Here 6 crystals of space group P2_1/c are compared by their density and isotopically pure lattice thermal conductivity at 300 K, each value calculated with r2SCAN as implemented in the unnamed plane-wave code.

```json
[
  {"crystal": "IrAs2", "density (g/cm³)": 10.733, "lattice thermal conductivity at 300 K, single isotopes (W/(m K))": 29.56},
  {"crystal": "CoAs2", "density (g/cm³)": 7.536, "lattice thermal conductivity at 300 K, single isotopes (W/(m K))": 27.58},
  {"crystal": "RhAs2", "density (g/cm³)": 8.009, "lattice thermal conductivity at 300 K, single isotopes (W/(m K))": 28.27},
  {"crystal": "ZrO2", "density (g/cm³)": 5.778, "lattice thermal conductivity at 300 K, single isotopes (W/(m K))": 10.53},
  {"crystal": "HfO2", "density (g/cm³)": 10.101, "lattice thermal conductivity at 300 K, single isotopes (W/(m K))": 12.50},
  {"crystal": "TiO2", "density (g/cm³)": 4.570, "lattice thermal conductivity at 300 K, single isotopes (W/(m K))": 9.87}
]
```

The density ranges from 4.570 g/cm³ for TiO2 up to 10.733 g/cm³ for IrAs2. If the rows are compared pairwise, the one with the higher isotopically pure lattice thermal conductivity at 300 K usually also has the higher density. Against the tendency, CoAs2 combines a higher isotopically pure lattice thermal conductivity at 300 K than HfO2 (27.58 W/(m K) against 12.50 W/(m K)) with a density that is lower (7.536 g/cm³ against 10.101 g/cm³). Along CoAs2 7.536 g/cm³, RhAs2 8.009 g/cm³, IrAs2 10.733 g/cm³, where one element moves down its group, the density goes up with each step.